This file covers 11 crystals that contain indium. Their band gaps are results of calculations with PBE in Quantum ESPRESSO 7.5, not measured values. The geometries used here were obtained from an earlier relaxation with PBEsol. The column of mean atomic mass is computed from composition, not from the calculations. These calculations do not indicate which of the crystals can actually be made. Some of the entries exist only on paper.

| crystal | structure | mean atomic mass (u) | band gap (eV) |
|---|---|---|---|
| ScGa2InS6 | R3 | 49.16 | 1.30 |
| InCoCuAg | P3m1 | 86.29 | 0.00 |
| La3In | P6_3/mmc | 132.89 | 0.00 |
| AlIn2SbN2 | Imm2 | 67.73 | 0.00 |
| La6In8ICl | I4/m | 119.65 | 0.00 |
| Al5In2P7 | R3m | 41.53 | 1.16 |
| ScGa2InO6 | P-3m1 | 39.52 | 2.22 |
| InAlN2 | Pm | 42.45 | 1.71 |
| YSc3In3N7 | R3m | 47.59 | 0.84 |
| Sc5InN6 | P4/mmm | 35.30 | 0.16 |
| GaIn4Sb2P3 | R3m | 86.54 | 0.00 |

The 4 crystals that contain scandium have a mean band gap of 1.13 eV, compared with 0.41 eV for the others. The band gap and the mean atomic mass broadly move in opposite directions: where the band gap is larger, the mean atomic mass is usually lower. ScGa2InS6 and Sc5InN6 run against the tendency: with a band gap of 1.30 eV against 0.16 eV, ScGa2InS6 has the larger band gap, whereas its mean atomic mass, 49.16 u against 35.30 u, is higher.